The maximum zone-centre phonon frequency without LO shift and minimum optical phonon frequency of crystals that contain tin

Calculations with PBEsol in GPAW 26.7.0 give the maximum zone-centre phonon frequency without LO shift and minimum optical phonon frequency of the 15 crystals that contain tin collected in the table. Note the difference in kind: the mean atomic mass comes from the formula, not from the calculations.

| crystal | structure | mean atomic mass (u) | max. phonon at Γ, no LO shift (cm⁻¹) | min. optical phonon at Γ (cm⁻¹) |
|---|---|---|---|---|
| Mg2ZrSnO6 | Fm-3m | 35.45 | 890.2 | −300.24 |
| Si3GeSnC3 | P3m1 | 38.95 | 803.3 | 70.65 |
| SnO2 | P3_121 | 50.24 | 760.0 | 96.45 |
| Sr2SnPbO6 | I4/m | 59.71 | 686.9 | −105.37 |
| BaSn2PbO6 | Amm2 | 67.79 | 684.2 | −37.40 |
| Sn3C5 | P-43m | 52.02 | 681.8 | 145.71 |
| CsNaSnF6 | P3m1 | 43.18 | 553.0 | −30.14 |
| LiMgAgSn | F-43m | 64.46 | 308.4 | 115.47 |
| SiSnSe | P4/nmm | 75.26 | 255.4 | 21.31 |
| Ag2SnBr6 | Fm-3m | 90.43 | 230.8 | −97.02 |
| SnPb2S3 | Immm | 104.88 | 208.9 | −51.70 |
| CdSnSeS | R3m | 85.54 | 193.2 | 70.55 |
| CuSn | P4/nmm | 91.13 | 181.7 | 43.28 |
| IrSn | NiAs type | 155.47 | 177.4 | 106.02 |
| SnPbSe2 | P4/nmm | 120.96 | 130.8 | 29.82 |

No crystal in the table exceeds Sn3C5 in minimum optical phonon frequency, which reaches 145.71 cm⁻¹ there, and none falls below Mg2ZrSnO6, at −300.24 cm⁻¹. Ordering the crystals by minimum optical phonon frequency does not bring any evident order to their maximum zone-centre phonon frequency without LO shift. Although Si3GeSnC3 and CdSnSeS are almost alike in minimum optical phonon frequency (70.65 cm⁻¹ against 70.55 cm⁻¹), they are clearly apart in maximum zone-centre phonon frequency without LO shift, with 803.3 cm⁻¹ and 193.2 cm⁻¹. Readers should take any negative value among these phonon frequencies to be an imaginary frequency. Its presence means that this form of the structure is not stable.